Densities of states near the Fermi level for a set of crystals of space group P4/mmm

Using the unnamed code with HSE06, the densities of states near the Fermi level were calculated for 9 crystals of space group P4/mmm, and the table below gives the values. Prior to the calculations reported here, each structure was relaxed with r2SCAN. The mean atomic mass in the table is not a result of the calculations but follows from the formula.

\begin{tabular}{lrr}
\hline
crystal & DOS within 0.2 eV of the Fermi level (states/eV per atom) & mean atomic mass (u) \\
\hline
Al5Co4Ru & 0.17 & 47.17 \\
Al3PtRu2 & 0.24 & 79.69 \\
TaAl5Rh4 & 0.23 & 72.75 \\
TaAl6Cu & 0.41 & 50.80 \\
Al5CoRu4 & 0.50 & 59.81 \\
In2Au & 0.28 & 142.20 \\
In2Ag & 0.27 & 112.50 \\
AlCuPt2 & 0.16 & 120.17 \\
GaNi5As & 0.11 & 62.59 \\
\hline
\end{tabular}

With 0.50 states/eV per atom, Al5CoRu4 shows the highest density of states near the Fermi level of the set, whereas GaNi5As, at 0.11 states/eV per atom, shows the lowest density of states near the Fermi level. Here, mean atomic mass and density of states near the Fermi level vary without any clear connection between them.